On the band gaps of crystals that contain phosphorus

For 12 crystals that contain phosphorus, the band gaps were calculated with PBE+D3(BJ) using VASP, and the results are gathered in the following table. Structural relaxation had been performed earlier with PBE, and the resulting crystal structures were used as they were. Whereas the other quantities were calculated, the mean atomic mass is obtained directly from the formula of each crystal.

| crystal | structure | mean atomic mass (u) | band gap (eV) |
|---|---|---|---|
| Ga5As2P3 | R3m | 59.1 | 0.8 |
| Al2AsP | R3m | 40.0 | 1.4 |
| AlPO4 | P3_121 | 20.3 | 5.5 |
| Al4AsPSe3 | P-6m2 | 50.1 | 0.0 |
| AlIn3P4 | Amm2 | 61.9 | 0.9 |
| MgGeBiP | R3m | 84.2 | 0.0 |
| RbPH2O4 | I-42d | 22.8 | 5.4 |
| AlPO4 | I-4 | 20.3 | 5.6 |
| In2AsP | P3m1 | 83.9 | 0.0 |
| Al5As2P3 | R3m | 37.8 | 1.3 |
| MgGeP2 | I-42d | 39.7 | 1.5 |
| Ge3P4 | P6_3/m | 48.8 | 0.0 |

Broadly speaking, the band gap falls as the mean atomic mass rises in this set, so that crystals with a higher mean atomic mass mostly show a smaller band gap. An exception can be seen in AlIn3P4 compared with Ge3P4, since AlIn3P4 has a higher mean atomic mass (61.9 u as opposed to 48.8 u) but a larger band gap (0.9 eV as opposed to 0.0 eV). Taken as a group, the 3 crystals that contain oxygen show a mean band gap of 5.5 eV, compared with 0.7 eV for the others.

Measured band gaps are, as a rule, larger than those calculated with PBE+D3(BJ).